Calculated change in volume per atom and maximum gap near the Fermi level of point defects in crystals that contain sulfur

This table gives calculated values, not measured ones: the change in volume per atom and maximum gap near the Fermi level of 10 point defects in crystals that contain sulfur, obtained with PBE in CP2K.

```
crystal  crystal structure                      defect  change in volume (%)  max. gap near the Fermi level (eV)
SrS              rock salt  Ba-doped, cell of 32 atoms                  1.35                               2.840
LiGaS2               P-3m1  Br-doped, cell of 36 atoms                  2.08                               1.425
HfSn3S8               R-3m                    6.25% Cl                  1.41                               0.646
WSBr                 F-43m                    12.5% Te                  1.44                               0.581
Pb3Se2S               Immm  Li-doped, cell of 30 atoms                 −2.57                               0.492
ZnHgS2                P3m1                      25% Ga                 −1.04                               0.451
Cd3SeS2               P3m1                    16.7% As                 −0.10                               0.340
Cd4SeS3               Amm2  As-doped, cell of 32 atoms                 −0.06                               0.305
PtSnS                P2_13                       25% I                  8.07                               0.233
CuAgS                 Pnma                      25% Cd                  9.54                               0.219
```

Sorting by change in volume per atom leaves the maximum gap near the Fermi level without a recognizable pattern. CuAgS with 25% Cd marks the lower end of the maximum gap near the Fermi level values with 0.219 eV, and Ba-doped SrS the upper end with 2.840 eV.